Calculations with PBEsol in SIESTA 5.4.2 gave the densities of states near the Fermi level of the 10 crystals that contain nitrogen listed here. These calculations started from structures that had already been relaxed with LDA. The mean atomic mass followed from the formula and was not part of the calculated results.

```
crystal  structure  mean atomic mass (u)  DOS within 0.2 eV of the Fermi level (states/eV per atom)
NbN        WC type                    53                                                       0.12
TaNbN2       P-6m2                    75                                                       0.19
NbAlN2       P-3m1                    37                                                       0.28
HfTiN2      P4/mmm                    64                                                       0.37
TiMoN2    P6_3/mmc                    43                                                       0.39
TiTaN2       P-6m2                    64                                                       0.42
Sc3InN       Pm-3m                    53                                                       0.43
Sc3AlN       Pm-3m                    35                                                       0.43
Ti2InN    P6_3/mmc                    56                                                       0.55
LaSc3N       Pm-3m                    58                                                       1.16
```

Comparing density of states near the Fermi level with mean atomic mass for these crystals gave no clear tendency in either direction. At 1.16 states/eV per atom, LaSc3N showed the highest density of states near the Fermi level of the table. NbN showed the lowest density of states near the Fermi level, at 0.12 states/eV per atom. The 3 crystals that contain scandium had a mean density of states near the Fermi level of 0.67 states/eV per atom, the others one of 0.33 states/eV per atom.